Using VASP 6.6.1 with PBEsol, the refractive index, mean nearest-neighbour distance and Young's modulus of 11 crystals that contain tellurium were calculated, and they are listed in the following table.

| crystal | long-wavelength refractive index | mean nearest-neighbour distance (Å) | Young's modulus (GPa) |
|---|---|---|---|
| LiYTe2 (R-3m) | 3.024 | 3.0030 | 55.3 |
| SrCa2Te3 (P-3m1) | 2.583 | 3.1830 | 59.5 |
| KTeCN (Pbcm) | 1.954 | 1.8253 | 18.3 |
| Na2Te (antifluorite) | 2.092 | 3.1338 | 29.1 |
| SrPtTeO6 (P312) | 2.115 | 2.0283 | 120.2 |
| Mg3Zn3Te2Se4 (Cm) | 2.547 | 2.5141 | 47.5 |
| MgTe (wurtzite) | 2.361 | 2.7878 | 30.3 |
| ZnBeTe2 (Pmc2_1) | 2.854 | 2.4804 | 77.4 |
| Mg3CdTe4 (Cm) | 2.488 | 2.7901 | 31.5 |
| Cs2TeBrCl5 (I4mm) | 1.876 | 2.8219 | 15.8 |
| Li2Ga2TeO3 (C2) | 2.088 | 1.9529 | 37.3 |

The Young's modulus and the refractive index tend to rise together: a higher Young's modulus usually goes with a higher refractive index. SrPtTeO6 goes against this tendency: its Young's modulus is higher than that of LiYTe2 (120.2 GPa against 55.3 GPa), yet its refractive index is lower (2.115 against 3.024). The Young's modulus of SrPtTeO6, 120.2 GPa, is the highest value in the table, and that of Cs2TeBrCl5, 15.8 GPa, is the lowest.